**Table of formation energy, lattice parameter b, lattice parameter c and mean nearest-neighbour distance for crystals of space group P2_1 that contain silicon**

Consider 8 crystals of space group P2_1 that contain silicon. For each of them, formation energy, lattice parameter b, lattice parameter c and mean nearest-neighbour distance were calculated with LDA, using SIESTA, and the results are collected in the table.

<table>
<tr><th>crystal</th><th>formation energy (eV/atom)</th><th>b (Å)</th><th>c (Å)</th><th>mean nearest-neighbour distance (Å)</th></tr>
<tr><td>CoNiSi2</td><td>-0.6771</td><td>4.389</td><td>4.39</td><td>2.3049</td></tr>
<tr><td>Co2SiGe</td><td>-0.5011</td><td>4.453</td><td>4.46</td><td>2.3069</td></tr>
<tr><td>CoIrSi2</td><td>-0.6927</td><td>4.572</td><td>4.55</td><td>2.3425</td></tr>
<tr><td>CoPdSi2</td><td>-0.5357</td><td>4.581</td><td>4.58</td><td>2.3651</td></tr>
<tr><td>CoPtSi2</td><td>-0.5360</td><td>4.614</td><td>4.70</td><td>2.3376</td></tr>
<tr><td>NiPdSi2</td><td>-0.4307</td><td>4.802</td><td>4.61</td><td>2.3885</td></tr>
<tr><td>Mg2SiGeN4</td><td>-1.3578</td><td>5.051</td><td>6.54</td><td>1.8469</td></tr>
<tr><td>NiPdSiGe</td><td>-0.4442</td><td>5.935</td><td>6.72</td><td>2.3443</td></tr>
</table>

As a rule, though not without exceptions, a larger mean nearest-neighbour distance goes together with a higher formation energy in this table. Against the tendency, CoIrSi2 combines a larger mean nearest-neighbour distance than Co2SiGe (2.3425 Å against 2.3069 Å) with a formation energy that is lower (-0.6927 eV/atom against -0.5011 eV/atom). At the top of the range stands NiPdSi2, with a formation energy of -0.4307 eV/atom. At the bottom stands Mg2SiGeN4, with -1.3578 eV/atom. Among the crystals, 3 contain palladium. Their mean formation energy is -0.4702 eV/atom, while that of the others is -0.7529 eV/atom.